## Computed values of minimum direct gaps for crystals that contain silicon

The following table gives the calculated minimum direct gaps of 13 crystals that contain silicon. The calculations were carried out with mBJ in VASP 6.6.1. The geometries had been obtained in advance by relaxation with r2SCAN. The column of mean atomic masses is derived from the formulae and does not depend on the calculations.

| crystal | structure | mean atomic mass (u) | minimum direct gap (eV) |
|---|---|---|---|
| SiSn | Pmma | 73.4 | 0.185 |
| RuSi | P2_13 | 64.6 | 0.372 |
| ZnCu2SiTe4 | I-42m | 91.4 | 0.807 |
| Si3As3N | P6_3/m | 46.1 | 1.600 |
| SiGeSn4O8 | P3m1 | 50.3 | 2.056 |
| MgSiGeSnN4 | Cm | 37.5 | 2.493 |
| Zr2HfSiO8 | Pmmm | 43.1 | 2.870 |
| ZrSi2O6 | Immm | 27.0 | 3.896 |
| SiPbO3 | cubic perovskite | 56.7 | 4.326 |
| TiSiGeO6 | P2 | 27.2 | 5.206 |
| BeSiN2 | Pca2_1 | 16.3 | 6.260 |
| CaMgSi2O6 | C2/c | 21.7 | 7.325 |
| K2SiF6 | Fm-3m | 24.5 | 11.979 |

Crystals with a higher mean atomic mass tend to have a smaller minimum direct gap. An exception is provided by SiPbO3 and MgSiGeSnN4. The mean atomic mass is higher for SiPbO3, at 56.7 u compared with 37.5 u, yet the minimum direct gap of SiPbO3 is larger, at 4.326 eV compared with 2.493 eV. A further exception is provided by K2SiF6 and BeSiN2. The higher mean atomic mass is found for K2SiF6 (24.5 u against 16.3 u), yet its minimum direct gap of 11.979 eV is larger than the 6.260 eV obtained for BeSiN2.